The following table covers 12 point defects in crystals that contain oxygen. It shows their calculated distance to the site's neighbours and change in volume per atom, obtained with r2SCAN in VASP.

| crystal | crystal structure | defect | mean distance to neighbours (Å) | change in volume (%) |
|---|---|---|---|---|
| ScTaPb2O6 | Pmm2 | 8.33% Cl | 2.74 | 11.75 |
| K2MoO4 | C2/m | Sr-doped, cell of 28 atoms | 2.57 | -0.89 |
| SrSnO3 | R-3 | In-doped, cell of 30 atoms | 2.17 | 0.75 |
| BaO | rock salt | F-doped, cell of 32 atoms | 2.86 | -0.20 |
| SrTiO3 | I4/mcm | Pb-doped, cell of 40 atoms | 2.11 | 2.76 |
| SrCaTi2O6 | I-42m | Pb-doped, cell of 40 atoms | 2.77 | 0.32 |
| K2Al2Sb2O7 | P-3m1 | Pb-doped, cell of 26 atoms | 2.09 | 1.64 |
| NbPbO3 | cubic perovskite | Ga-doped, cell of 40 atoms | 2.90 | -0.58 |
| WO3 | P4/nmm | 25% Fe | 1.82 | -3.64 |
| SrBi2O6 | P-31m | S-doped, cell of 27 atoms | 2.52 | 3.24 |
| Li2TaNbO6 | R3 | Ni-doped, cell of 40 atoms | 2.10 | 0.50 |
| Li3NbO4 | I-43m | S-doped, cell of 32 atoms | 2.40 | 5.78 |

The distance to the site's neighbours is largest for Ga-doped NbPbO3 (2.90 Å) and smallest for WO3 with 25% Fe (1.82 Å). The distance to the site's neighbours and the change in volume per atom show no clear relation in this table. A useful pair is ScTaPb2O6 with 8.33% Cl and Pb-doped SrCaTi2O6. Their distance to the site's neighbours is almost equal (2.74 Å and 2.77 Å), but the change in volume per atom is 11.75 % for ScTaPb2O6 with 8.33% Cl and 0.32 % for Pb-doped SrCaTi2O6.